# Computed ionisation energy and band gap of films that contain lithium

Here we look at 9 films that contain lithium. For each one the table gives ionisation energy and band gap, calculated with PBE using GPAW. Before these calculations, each structure had been relaxed with PBEsol.

| crystal | crystal structure | film | ionisation energy (eV) | band gap (eV) |
|---|---|---|---|---|
| LiAlO2(11-20) | R-3m | 7.0 Å | 5.60 | 3.28 |
| LiScS2(11-20) | P-6m2 | 4.3 Å | 5.54 | 2.04 |
| Li2BrCl(11-20) | P3m1 | 12.0 Å | 7.18 | 5.32 |
| LiAgCl2(11-20) | R-3m | 7.4 Å | 5.83 | 2.59 |
| LiSbTe2(11-20) | P-3m1 | 8.5 Å | 4.67 | 0.60 |
| LiBeBO3(010) | P-1 | 7.9 Å | 5.67 | 4.52 |
| Li2TaNbO6(11-20) | R-3 | 10.3 Å | 6.98 | 3.17 |
| LiCrPBr(11-20) | P3m1 | 7.0 Å | 4.60 | 0.24 |
| Li2CO3(001) | C2/c | 8.4 Å | 6.04 | 5.06 |

The highest ionisation energy in this set belongs to Li2BrCl(11-20), and the lowest ionisation energy belongs to LiCrPBr(11-20). Their values are 7.18 eV and 4.60 eV. Compare the columns for ionisation energy and band gap. Where the ionisation energy is higher, the band gap is mostly larger too. The tendency does not hold everywhere. Take LiAgCl2(11-20) and LiAlO2(11-20). The ionisation energy of LiAgCl2(11-20) is 5.83 eV and that of LiAlO2(11-20) is 5.60 eV, so LiAgCl2(11-20) has the higher ionisation energy. Even so, the band gap of LiAgCl2(11-20) is smaller than that of LiAlO2(11-20), 2.59 eV compared with 3.28 eV.